## Point defects in crystals that contain ruthenium: change in volume per atom and density of states near the Fermi level

Calculated with PBEsol in Quantum ESPRESSO, the change in volume per atom and density of states near the Fermi level of 7 point defects in crystals that contain ruthenium are set out below.

| crystal | crystal structure | defect | change in volume (%) | DOS within 0.4 eV of the Fermi level (states/eV per atom) |
|---|---|---|---|---|
| Ta2NbRu3 | P4/mmm | Sn-doped, cell of 24 atoms | -0.224 | 0.89 |
| PdRuSi4 | R-3m | 3.57% As | 0.636 | 0.35 |
| Sc3Ir2RuP3 | Amm2 | 8.33% As | 0.802 | 0.46 |
| YRu3B2 | P6/mmm | 16.7% C | -0.641 | 0.60 |
| Al10Cu4Ru | R-3m | 10% Cd | 2.391 | 0.34 |
| Ir3Ru7 | P3m1 | 14.3% Mn | -1.907 | 0.88 |
| LaRu2P2 | I4/mmm | Co-doped, cell of 25 atoms | -0.629 | 0.52 |

- Where the density of states near the Fermi level is higher, the change in volume per atom is generally smaller.
- Sn-doped Ta2NbRu3 is an exception: its density of states near the Fermi level is higher than that of YRu3B2 with 16.7% C (0.89 states/eV per atom against 0.60 states/eV per atom), yet its change in volume per atom is larger (-0.224 % against -0.641 %).
- The highest density of states near the Fermi level in the table belongs to Sn-doped Ta2NbRu3, at 0.89 states/eV per atom, and the lowest to Al10Cu4Ru with 10% Cd, at 0.34 states/eV per atom.